The table lists Debye temperatures for 13 crystals of space group C2, calculated with SevenNet-l3i5 in SevenNet. Mean atomic masses are taken from the formulas, not from the calculations.

```
crystal     mean atomic mass (u)  elastic Debye temperature (K)
ScAlSi2O7                  21.83                         700.06
ScGaSi2O7                  25.71                         628.04
ScInSi2O7                  29.81                         573.97
B3AsO6                     20.33                         481.75
YScTi2O7                   31.05                         462.04
LiAl4Cu3O8                 27.09                         448.65
LuYTa2O8                   62.81                         409.49
Si5Ge6Sn                   57.91                         331.64
Ge2SnO6                    40.00                         260.71
Ga3In2As5                  81.34                         254.38
Si4Se7S                    58.10                         212.06
Au2AsPO8                   52.32                         208.41
Si2Te3S                    78.50                         162.38
```

- The Debye temperature is highest for ScAlSi2O7, at 700.06 K, and lowest for Si2Te3S, at 162.38 K.
- Where the mean atomic mass is higher, the Debye temperature is mostly lower.
- One exception is LuYTa2O8 compared with Au2AsPO8: its mean atomic mass is higher (62.81 u against 52.32 u), but its Debye temperature is higher (409.49 K against 208.41 K).
- Likewise, ScGaSi2O7 combines a higher mean atomic mass than B3AsO6 (25.71 u versus 20.33 u) with a higher Debye temperature (628.04 K versus 481.75 K).
- Down the group, the Debye temperature declines steadily: ScAlSi2O7 700.06 K, ScGaSi2O7 628.04 K, ScInSi2O7 573.97 K.
- The mean Debye temperature is 591.03 K for the 4 crystals that contain scandium and 307.72 K for the remainder.